Crystals that contain aluminium: shear modulus, Debye temperature and mean nearest-neighbour distance

The table lists the shear modulus, Debye temperature and mean nearest-neighbour distance of 9 crystals that contain aluminium. All values were calculated with r2SCAN in VASP.

```
crystal              shear modulus (GPa)  elastic Debye temperature (K)  mean nearest-neighbour distance (Å)
AlIn2Bi3 (P3m1)                       19                            169                               2.8372
InAlSb2 (R3m)                         27                            243                               2.7152
AlGaIn2As4 (P-4m2)                    37                            301                               2.5153
AlInAs2 (I-42d)                       37                            312                               2.5050
AlGaInAs3 (P3m1)                      39                            320                               2.4793
Y3AlN4 (Pm)                           43                            406                               2.0872
AlGaCo2 (Heusler)                    108                            548                               2.4517
TiAl2O5 (Cmcm)                       106                            818                               1.8498
Al2InSi3C3N3 (P31m)                  140                            861                               1.8632
```

- Crystals with a larger mean nearest-neighbour distance mostly have a lower Debye temperature.
- Compare AlGaCo2 with Y3AlN4. AlGaCo2 has the larger mean nearest-neighbour distance of the two, 2.4517 Å against 2.0872 Å. Its Debye temperature is still higher, 548 K against 406 K. This pair is an exception.
- The mean nearest-neighbour distance ranges from 1.8498 Å for TiAl2O5 to 2.8372 Å for AlIn2Bi3.